Crystals that contain iridium: computed volume per atom and Fermi velocity

Using GPAW 26.7.0 with PBEsol, the volume per atom and Fermi velocity were calculated for 10 crystals that contain iridium, and the table below gives the values. As for the mean atomic mass, it follows from the formula rather than from the calculations.

| crystal | structure | mean atomic mass (u) | volume per atom (Å³) | mean Fermi velocity (×10⁵ m/s) |
|---|---|---|---|---|
| CuAgIrRu | P3m1 | 116 | 13.99 | 4.66 |
| IrRu2 | CdI2 type | 131 | 13.57 | 6.03 |
| LiSc2Ir | Heusler | 72 | 16.92 | 4.01 |
| IrMoSi | half-Heusler | 105 | 16.28 | 3.84 |
| CuIr2 | fluorite | 149 | 14.83 | 3.56 |
| ZrIr | CsCl type | 142 | 17.39 | 6.08 |
| Al2Ir | antifluorite | 82 | 16.70 | 8.42 |
| TaIr3 | Cu3Au type | 189 | 14.64 | 6.17 |
| LiGa2Ir | Heusler | 85 | 13.72 | 8.17 |
| TaVIr2 | P4/mmm | 154 | 14.54 | 4.33 |

Among these crystals, the largest volume per atom belongs to ZrIr (17.39 Å³) and the smallest volume per atom to IrRu2 (13.57 Å³). Here, mean atomic mass and volume per atom vary without any clear connection between them.